None of the values below were measured. The mean nearest-neighbour distance and net spin moment per atom of these 8 crystals that contain phosphorus were calculated with PBE in VASP 6.6.1. Of all the numbers in the table, only the mean atomic mass is fixed by the formula instead of calculated.

| crystal | mean nearest-neighbour distance (Å) | mean atomic mass (u) | net moment per atom (μB) |
|---|---|---|---|
| Mn2AsP (P-6m2) | 2.409 | 53.9 | 1.2 |
| Fe3P2O10 (C2/m) | 1.655 | 26.0 | 0.8 |
| NbMnP2 (P-3m1) | 2.395 | 52.4 | 0.5 |
| LiFeP2O7 (P2_1) | 1.613 | 21.5 | 0.5 |
| MnMoP2 (P-3m1) | 2.358 | 53.2 | 0.4 |
| NbMnP (Pnma) | 2.393 | 59.6 | 0.4 |
| CsCrP2Te7 (C2) | 2.666 | 103.6 | 0.3 |
| TiAlIn4As5P (Cm) | 2.563 | 78.3 | 0.1 |

CsCrP2Te7 tops the list for mean nearest-neighbour distance with 2.666 Å, while LiFeP2O7 comes last with 1.613 Å. By and large, the higher the mean atomic mass, the larger the mean nearest-neighbour distance. Not every pair fits. With a mean atomic mass of 53.2 u, MnMoP2 is ahead of NbMnP2 at 52.4 u, but its mean nearest-neighbour distance of 2.358 Å is smaller than the 2.395 Å of NbMnP2.